For 13 crystals of space group R-3m, the densities of states near the Fermi level were computed with MS2 in VASP. The table shows them. These values rest on structures relaxed with PBE. The mean atomic mass column comes from the formula, not from the calculations.

```
crystal	mean atomic mass (u)	DOS within 0.2 eV of the Fermi level (states/eV per atom)
AlNi	42.8	0.4
Zr5C2N3	52.2	0.2
ZrMoN2	53.8	0.5
InCu3O2	56.2	0.0
CoPtSi4	61.1	0.2
TaVC2	64.0	0.4
Li2ScTiRh4	64.8	0.5
Li2ScVRh4	65.2	0.6
Y4MgScFe2	67.1	1.1
AlAg	67.4	0.4
Nb2Ni3Ag	78.3	0.9
Nb2Cu3Ag	80.7	1.6
NiAg	83.3	0.6
```

On the whole, the mean atomic mass is higher where the density of states near the Fermi level is higher. AlNi and InCu3O2 go against this. The density of states near the Fermi level of AlNi is higher (0.4 states/eV per atom against 0.0 states/eV per atom), but its mean atomic mass is lower (42.8 u against 56.2 u). Of the crystals in the table, Nb2Cu3Ag has the highest density of states near the Fermi level, 1.6 states/eV per atom, and InCu3O2 the lowest density of states near the Fermi level, 0.0 states/eV per atom. For the 4 crystals that contain silver, the density of states near the Fermi level averages 0.9 states/eV per atom. The remaining crystals average 0.4 states/eV per atom.